For 8 crystals of space group P31m that contain silicon, we collect here the band gap and lattice parameter a as calculated with PBE using the unnamed code.

| crystal | band gap (eV) | a (Å) |
|---|---|---|
| SiGe6Sn5 | 0.0 | 7.46 |
| MgZn2Si3N6 | 0.9 | 5.33 |
| Zr5Mn5Si6 | 0.0 | 7.40 |
| V5Mn5Si6 | 0.0 | 6.97 |
| SiGe2Pb3C6 | 0.3 | 6.01 |
| Si2GePb3C6 | 0.5 | 5.96 |
| Nb5Mn5Si6 | 0.0 | 7.24 |
| Mg2ZnSi3N6 | 1.2 | 5.35 |

Looking down the table, the crystals with a larger lattice parameter a mostly show a smaller band gap. Mg2ZnSi3N6 does not fit this tendency: its lattice parameter a is larger than that of MgZn2Si3N6 (5.35 Å against 5.33 Å), yet its band gap is larger (1.2 eV against 0.9 eV).

Splitting the table helps here: the 3 crystals that contain manganese average 7.20 Å in lattice parameter a, the remaining ones 6.02 Å. At one end of the range sits SiGe6Sn5, with a lattice parameter a of 7.46 Å. At the other end is MgZn2Si3N6, with 5.33 Å.

With PBE, calculated band gaps tend to be smaller than those found by measurement.